Calculated density of states near the Fermi level, surface energy and band gap for films that contain tellurium

This table gives the density of states near the Fermi level, surface energy and band gap of 14 films that contain tellurium. The values are results of calculations with PBEsol in VASP 6.6.1.

| crystal | crystal structure | film | DOS within 0.2 eV of the Fermi level (states/eV per atom) | surface energy (J/m²) | band gap (eV) |
|---|---|---|---|---|---|
| Fe2TeSe(100) | Pmmn | 7.8 Å | 1.113 | 0.624 | 0.00 |
| CoCuTe4(001) | P2_1/c | 9.5 Å | 0.677 | 0.535 | 0.00 |
| NiTe(10-10) | NiAs type | 13.8 Å | 0.603 | 0.629 | 0.00 |
| Nb3Te4(0001) | P6_3/m | 7.2 Å | 0.639 | 0.971 | 0.00 |
| CsTaTe3(10-10) | P6_3/mmc | 6.9 Å | 0.370 | 0.108 | 0.00 |
| Ni3Te2(010) | P2_1/m | 7.5 Å | 0.991 | 1.011 | 0.00 |
| KNdTe2(11-20) | R-3m | 4.6 Å | 1.774 | 0.430 | 0.00 |
| HfWTe8(100) | P422 | 19.4 Å | 0.516 | 0.221 | 0.00 |
| ZnNiAs2Te2(100) | Pmn2_1 | 8.7 Å | 0.254 | 0.178 | 0.00 |
| ZnCoTe2(10-10) | P-3m1 | 14.5 Å | 0.599 | 0.379 | 0.00 |
| Cr3Te2Se(11-20) | P-6m2 | 3.8 Å | 0.499 | 0.322 | 0.00 |
| Sm2TeO2(101) | I4/mmm | 3.8 Å | 3.189 | 0.747 | 0.00 |
| Rh3Te4(110) | C2/m | 7.6 Å | 0.605 | 0.715 | 0.00 |
| ZrWTe8(110) | P422 | 9.1 Å | 0.423 | 0.237 | 0.00 |

Among these crystals, the surface energy of Ni3Te2(010) is highest, namely 1.011 J/m². That of CsTaTe3(10-10) is lowest, namely 0.108 J/m². A trend is visible. Crystals with a higher surface energy mostly show a higher density of states near the Fermi level. Nb3Te4(0001) is an exception. Its surface energy is higher than that of KNdTe2(11-20) (0.971 J/m² against 0.430 J/m²). Yet its density of states near the Fermi level, 0.639 states/eV per atom, is lower than that of KNdTe2(11-20), 1.774 states/eV per atom.